Calculated formation energy, mean nearest-neighbour distance, band gap and density of crystals of space group I-42m

This table holds formation energy, mean nearest-neighbour distance, band gap and density of 18 crystals of space group I-42m, all worked out by calculation in Quantum ESPRESSO 7.5 with LDA.

| crystal | formation energy (eV/atom) | mean nearest-neighbour distance (Å) | band gap (eV) | density (g/cm³) |
|---|---|---|---|---|
| Zn2AlAgS4 | -0.860 | 2.29 | 1.844 | 4.234 |
| Al3GaTe4 | -0.118 | 2.78 | 0.000 | 5.399 |
| AlCd2AgS4 | -0.756 | 2.34 | 1.232 | 4.623 |
| GaIn3Te4 | -0.244 | 2.85 | 0.000 | 6.763 |
| Na3TaO8 | -1.639 | 1.74 | 2.868 | 4.551 |
| KLaZr2O6 | -3.559 | 2.17 | 3.813 | 5.685 |
| Zn2GeSe4 | -0.459 | 2.38 | 1.287 | 5.408 |
| Cu2HgSiS4 | -0.521 | 2.22 | 0.519 | 5.514 |
| K2AlInTe4 | -0.741 | 2.87 | 1.113 | 4.967 |
| Au2HgSiTe4 | 0.024 | 2.62 | 0.000 | 7.917 |
| CdAu2SiTe4 | -0.023 | 2.62 | 0.000 | 7.327 |
| InCd2AuSe4 | -0.378 | 2.57 | 0.000 | 6.639 |
| Pt4Te3S | -0.118 | 2.45 | 0.000 | 10.500 |
| Cu2HgSiTe4 | -0.049 | 2.56 | 0.000 | 6.731 |
| Pt4TeS3 | -0.327 | 2.33 | 0.269 | 10.531 |
| Cu2HgSiSe4 | -0.271 | 2.36 | 0.000 | 6.521 |
| Zn2GeS4 | -0.685 | 2.24 | 2.281 | 3.977 |
| CdCu2SiTe4 | -0.100 | 2.56 | 0.368 | 6.058 |

A larger mean nearest-neighbour distance tends to go with a smaller band gap, though not in every case. One exception: K2AlInTe4 has a larger mean nearest-neighbour distance than Pt4Te3S, 2.87 Å against 2.45 Å, but a larger band gap, 1.113 eV against 0.000 eV.